Below are 11 crystals that contain oxygen. Their band gaps were calculated using HSE06 as implemented in VASP. Before the calculations, the structures were relaxed using r2SCAN. The mean atomic mass is not a calculated result but follows from the formula.

```
crystal    structure  mean atomic mass (u)  band gap (eV)
Ba2GeO4       I4/mmm                    59           4.15
Sr2MoO4       I4/mmm                    48           0.00
La2NiHgO6        R-3                    63           1.75
Sr2NbAlO6      Fm-3m                    39           4.51
Hf3TiO8         Immm                    59           4.22
Ba2HfTiO6      Fm-3m                    60           3.90
SiO2          C222_1                    20           7.51
RbV2BiO6       I-42m                    49           0.00
BaSrO2        P4/mmm                    64           3.60
Mg6CdO7       I4/mmm                    26           2.98
MgZn4O5         R-3m                    37           3.17
```

Across these crystals, the band gap shows no clear trend with the mean atomic mass.